## Volumes per atom across crystals that contain oxygen

For 14 crystals that contain oxygen, the volumes per atom were calculated with r2SCAN+D4, using VASP 6.6.1. The results are collected in the table that follows. Mean atomic masses follow from the chemical formulas and are therefore not computed quantities.

```
crystal                    mean atomic mass (u)  volume per atom (Å³)
CO2 (I-42d)                                  15                  7.55
SiO2 (rutile)                                20                  7.74
MgO (WC type)                                20                  9.51
Al2O3 (P-6m2)                                20                 10.25
NiO (rock salt)                              37                  9.11
CoO (rock salt)                              37                  9.27
SnO2 (Pnnm)                                  50                 12.05
SrO (zinc blende)                            52                 21.77
KTaO3 (cubic perovskite)                     54                 12.71
BaZrO3 (cubic perovskite)                    55                 14.88
La2O3 (P-3m1)                                65                 16.23
SnO (P4/nmm)                                 67                 17.32
HfO2 (fluorite)                              70                 10.56
BaO (rock salt)                              77                 21.58
```

There is a general tendency for the mean atomic mass to be higher where the volume per atom is larger. The tendency does not hold everywhere. For SrO, the volume per atom is 21.77 Å³, above the 10.56 Å³ of HfO2, but the mean atomic mass of SrO, 52 u, is lower than that of HfO2, 70 u. SrO and BaO have nearly the same volume per atom, 21.77 Å³ and 21.58 Å³, but clearly different mean atomic masses: 52 u and 77 u.